# A table of mean nearest-neighbour distance, density and effective electron mass for crystals that contain strontium

This table covers 9 crystals that contain strontium. The mean nearest-neighbour distance, density and effective electron mass shown for each were computed with optB88-vdW, and the runs were done in SIESTA 5.4.2.

| crystal | mean nearest-neighbour distance (Å) | density (g/cm³) | electron mass (mₑ) |
|---|---|---|---|
| Sr2TiSnO6 (I4/m) | 2.111 | 5.60 | 0.52 |
| Sr3Ti2SnO9 (P4/mmm) | 2.137 | 5.38 | 0.63 |
| SrO (P4/nmm) | 2.464 | 5.13 | 0.37 |
| BaSrZn2S2O2 (Amm2) | 2.287 | 4.94 | 0.24 |
| SrLiZrNbO6 (F-43m) | 2.176 | 4.62 | 0.49 |
| NaSrAs (half-Heusler) | 3.109 | 3.33 | 0.18 |
| SrH4O3 (Pmc2_1) | 1.205 | 3.14 | 0.48 |
| SrCl2 (fluorite) | 3.027 | 3.08 | 0.32 |
| NaSrP (half-Heusler) | 3.042 | 2.71 | 0.21 |

As a rule, the effective electron mass is smaller where the mean nearest-neighbour distance is larger, with some exceptions. One exception is Sr3Ti2SnO9, with a mean nearest-neighbour distance of 2.137 Å and an effective electron mass of 0.63 mₑ, compared with SrH4O3, with a mean nearest-neighbour distance of 1.205 Å and an effective electron mass of 0.48 mₑ. Its mean nearest-neighbour distance is larger, but its effective electron mass is larger. In this table, Sr3Ti2SnO9 has the largest effective electron mass, at 0.63 mₑ, and NaSrAs the smallest, at 0.18 mₑ. The mean effective electron mass is 0.46 mₑ for the 6 crystals that contain oxygen and 0.24 mₑ for all others.